### Table of density and lattice parameter a for crystals of space group P3m1 that contain carbon

VASP calculations with r2SCAN+rVV10 supplied the density and lattice parameter a of the 10 crystals of space group P3m1 that contain carbon tabulated below.

```
crystal      density (g/cm³)   a (Å)
SiPb3C2                 9.16  3.3281
SiSn3C2                 6.01  3.2543
Si4Ge3Pb2C3             6.08  3.4040
Si5Ge2C5                3.83  2.9677
TaNb2WC2               11.69  3.1130
Mo3Ge2Sn3C4             7.03  3.5227
SiGe3C2                 4.88  3.0449
TaSi2C3                 6.89  2.8754
HfSi2C3                 6.58  2.9139
SiGe5C2                 4.77  3.7211
```

SiGe5C2 shows the largest lattice parameter a in the table (3.7211 Å), while TaSi2C3 shows the smallest (2.8754 Å). Sorting the table by density does not bring the lattice parameters a into any clear order. With each step down the group, the lattice parameter a increases: SiGe3C2 3.0449 Å, SiSn3C2 3.2543 Å, SiPb3C2 3.3281 Å.